Below are 10 films with (100) faces. For each, the band gap and ionisation energy were calculated. The calculations used LDA in GPAW. All structures had first been relaxed with r2SCAN.

```
crystal,crystal structure,film,band gap (eV),ionisation energy (eV)
Li2SO4(100),P2_1/c,8.1 Å,5.90,7.393
SiO2(100),P4_12_12,7.6 Å,5.76,7.878
Sr2ZrTiO6(100),I4/m,11.2 Å,2.85,6.467
BSbO4(100),I-4,9.6 Å,2.48,6.814
BPS4(100),I-4,13.2 Å,2.06,5.341
Zn3TeSeS(100),Imm2,4.0 Å,2.03,5.469
ZnSn2O3(100),C2/m,13.3 Å,1.64,4.886
CdHg4S5(100),Imm2,4.2 Å,1.41,5.825
GaAlAs2(100),Pmn2_1,8.1 Å,1.06,5.383
AlGa2P3(100),C2,5.8 Å,0.48,5.679
```

SiO2(100) has the highest ionisation energy in the table, at 7.878 eV. ZnSn2O3(100) has the lowest, at 4.886 eV. Crystals with a larger band gap mostly have a higher ionisation energy as well. BPS4(100) is an exception. Its band gap is larger than that of CdHg4S5(100), 2.06 eV against 1.41 eV. Yet its ionisation energy is lower, 5.341 eV against 5.825 eV. Of the crystals listed, 5 contain oxygen. Their ionisation energy averages 6.688 eV, against 5.539 eV for the others.